# Net spin moment per atom and volume per atom of crystals of four elements

In the table, 12 crystals of four elements are given with their net spin moment per atom and volume per atom, which were obtained from PBEsol calculations in VASP.

```
crystal,net moment per atom (μB),volume per atom (Å³)
GdBi2IO4 (P4/mmm),0.88,18.243
Ti2FeSeS2 (C2),0.00,14.747
Li2VCoS4 (C2/m),0.25,14.444
Sr2RuPbO6 (I4/m),0.23,13.770
HfRuPb2O6 (I4/m),0.20,12.856
MnH4Cl2O2 (C2/m),0.56,12.641
Co2Cu2PtIr (P3m1),0.62,12.438
SrCaVO4 (I4mm),0.12,12.300
CrIrBi2O6 (P4mm),0.29,12.252
Fe2CoNi4Pt (Pmm2),1.29,11.273
HfTi2NbO8 (Imm2),0.05,11.210
ZrNb4CrN6 (P3m1),0.16,10.343
```

When the net spin moment per atom and the volume per atom are compared across the table, no consistent relation is found. A mean net spin moment per atom of 0.72 μB is found for the 3 crystals that contain cobalt, compared with 0.28 μB for the rest. For Fe2CoNi4Pt, a net spin moment per atom of 1.29 μB is calculated, which is the largest in the table. The smallest net spin moment per atom is that of Ti2FeSeS2, 0.00 μB.